**Calculated band gaps of crystals that contain oxygen**

Calculations with rSCAN in Quantum ESPRESSO 7.5 provided the band gaps of 13 crystals that contain oxygen, which are presented in the following table. The calculations were performed on structures that had been relaxed with r2SCAN beforehand. Unlike the other columns, the mean atomic mass is not a result of the calculations but is obtained from the formula of each crystal.

| crystal | structure | band gap (eV) | mean atomic mass (u) |
|---|---|---|---|
| MgHf2ZnO6 | R3 | 4.88 | 54.27 |
| Y3TaO7 | Cmcm | 3.65 | 50.88 |
| CsRb3Na2O6 | Pmm2 | 1.14 | 44.27 |
| Ti2NbWO8 | Immm | 0.00 | 41.71 |
| Nb2O5 | Pbam | 3.02 | 37.97 |
| YTi2CuO6 | Pmn2_1 | 0.93 | 34.42 |
| RbClO3 | R3m | 5.75 | 33.78 |
| NaNbO3 | Amm2 | 2.57 | 32.78 |
| SrSc2TiO6 | R32 | 2.57 | 32.14 |
| RbO3F | R3m | 2.74 | 30.49 |
| TiMnO3 | R3c | 1.93 | 30.16 |
| ZnCO3 | R-3c | 4.41 | 25.08 |
| NaLiO2 | P6_3/mmc | 2.71 | 15.48 |

- Of all entries, RbClO3 has the largest band gap and Ti2NbWO8 the smallest band gap, at 5.75 eV and 0.00 eV respectively.
- For the crystals listed, mean atomic mass and band gap appear to be unrelated, at least in any clear way.
- For YTi2CuO6 the mean atomic mass is 34.42 u, for RbClO3 it is 33.78 u, practically the same. Their band gap, however, is 0.93 eV and 5.75 eV respectively.
- Of the crystals in the table, 4 contain titanium. Their band gap averages 1.36 eV, against 3.43 eV for the others.